### Calculated mean nearest-neighbour distance and density for crystals that contain cadmium

This table gives calculated values of the mean nearest-neighbour distance and density for 14 crystals that contain cadmium, obtained with MACE-MPA-0 in MACE. The mean atomic mass is obtained from the formula alone and is not an outcome of the calculations.

```
crystal        structure  mean nearest-neighbour distance (Å)  mean atomic mass (u)  density (g/cm³)
HfCdO3               R3c                               2.1051                 67.78              8.6
Zn2Cd3O5            R-3m                               2.2672                 54.80              7.5
CdHg3Te2SeS           Cm                               2.6967                135.05              6.8
MgZnCd2Sn4O12         R3                               2.0895                 49.07              6.5
In2Cd3O6             R3m                               2.1948                 60.26              6.4
Cd4SnTeS4            R3m                               2.7971                 82.42              5.9
Zn2CdO3               C2                               2.0400                 48.53              5.8
Cd3HgTe2S2          P3m1                               2.6727                107.14              5.6
Cd4SiSnO8            I-4                               1.9347                 51.74              5.6
CdTe                 R3m                               2.8803                120.00              5.4
MgCd2O3               Cm                               2.0883                 49.52              5.4
MgCd              P4/mmm                               3.0816                 68.36              5.2
CdCN2               R-3m                               1.5291                 38.11              4.6
Na2CdSn         P6_3/mmc                               3.1175                 69.27              4.2
```

In this set of crystals, mean nearest-neighbour distance and density appear to be unrelated.

These calculations say nothing about whether each crystal can be made. Some of the crystals exist only on paper.